The table below lists the density, formation energy, effective hole mass and band gap of 12 crystals that contain oxygen, calculated with PBE in VASP.

| crystal | density (g/cm³) | formation energy (eV/atom) | hole mass (mₑ) | band gap (eV) |
|---|---|---|---|---|
| La4MgS6O (P6_3mc) | 4.9 | −2.2660 | 0.86 | 2.8 |
| BaZr2TiPb2O9 (P3m1) | 7.2 | −2.6995 | 1.71 | 2.6 |
| LiPbBO4 (I-4) | 5.6 | −1.6864 | 2.76 | 1.3 |
| Ti2SnPb3O9 (Cm) | 7.4 | −2.0199 | 0.67 | 2.2 |
| Ta2GeSnO8 (I-4) | 8.1 | −2.0972 | 0.97 | 0.6 |
| HfSiO4 (P-3m1) | 3.3 | −2.9253 | 1.39 | 3.9 |
| Rb6IClO2 (P4/mmm) | 3.3 | −1.2751 | 1.03 | 0.5 |
| Y2AlGaO6 (R-3) | 5.7 | −2.9752 | 1.07 | 4.7 |
| Ga2CoO4 (spinel) | 5.8 | −1.5256 | 3.30 | 0.8 |
| Mg4HfSnO8 (P2/m) | 5.4 | −2.6312 | 2.11 | 3.3 |
| LaGdCu2O4 (C2/m) | 5.8 | −2.3417 | 1.77 | 2.2 |
| TlAu7O4 (C2/m) | 11.6 | −0.0529 | 0.43 | 0.7 |

In most cases, a crystal with a larger band gap has a lower formation energy, though this should be read as a tendency rather than a strict rule. LiPbBO4 is one case that doesn't fit. Its band gap of 1.3 eV is larger than the 0.6 eV of Ta2GeSnO8. Its formation energy of −1.6864 eV/atom is higher than the −2.0972 eV/atom of Ta2GeSnO8. The formation energy ranges from −2.9752 eV/atom for Y2AlGaO6 up to −0.0529 eV/atom for TlAu7O4.